Listed here are 8 point defects in crystals that contain indium with their maximum shift of a host atom, outward shift of the neighbours and defect formation energy, calculated at the MACE-MPA-0 level using MACE.

| crystal | crystal structure | defect | max. shift of a host atom (Å) | mean outward shift of neighbours (Å) | defect formation energy (eV) |
|---|---|---|---|---|---|
| YInPt | P-62m | Pt vacancy (next to 6 In and 3 Y), cell of 26 atoms | 0.27 | -0.07 | 2.1 |
| AlGa2In3N6 | P31m | Ga-on-In antisite, cell of 36 atoms | 0.18 | -0.16 | -1.3 |
| Sc5InN6 | Cmmm | Sc vacancy (site 1 of 3), cell of 23 atoms | 0.17 | 0.13 | 8.2 |
| Ga4InAs5 | R3m | In-on-Ga antisite (site 2 of 4), cell of 30 atoms | 0.14 | 0.13 | 0.3 |
| InNi3Bi | P-6m2 | Ni-on-In antisite, cell of 30 atoms | 0.13 | -0.11 | 1.9 |
| InAg6Sn | P4/mmm | In-on-Ag antisite (next to 8 Ag and 4 In), cell of 32 atoms | 0.10 | 0.04 | 0.2 |
| CsInO2 | P6_3/mmc | O vacancy, cell of 31 atoms | 0.09 | 0.07 | 4.4 |
| In2Pt | antifluorite | Pt vacancy, cell of 23 atoms | 0.05 | -0.05 | 0.5 |

Across this set, the outward shift of the neighbours gives no reliable indication of the maximum shift of a host atom. The Pt vacancy in YInPt has the largest maximum shift of a host atom in the table, at 0.27 Å, while the Pt vacancy in In2Pt has the smallest, at 0.05 Å. The energies listed are those of neutral defects, where atoms are exchanged with the pure elements.